The volume per atom and density of 8 crystals that contain hafnium were computed with PET-OMat-S in UPET. The table collects the results.

```
crystal	volume per atom (Å³)	density (g/cm³)
Hf3TiO8 (C222)	13.5	7.268
Hf2N (rutile)	15.5	13.228
MgHfOs2C4 (P4mm)	12.2	10.761
Ba3Mg2Hf3As10 (Amm2)	25.1	6.427
ZrHfMo2O8 (C222)	14.0	5.847
HfTe (NiAs type)	23.4	10.879
ZrHfN (Cmmm)	15.8	9.915
Zr5HfC2N4 (Pm)	12.4	7.993
```

The volume per atom ranges from 12.2 Å³ for MgHfOs2C4 to 25.1 Å³ for Ba3Mg2Hf3As10. The volume per atom and the density show no clear relation in this table. Density equals the mean atomic mass divided by the volume per atom. The mass is taken in u and the volume in Å³. A factor of 1.6605 then gives g/cm³. Whether every crystal here can be made is not shown by calculations of this kind. Some of them exist only on paper.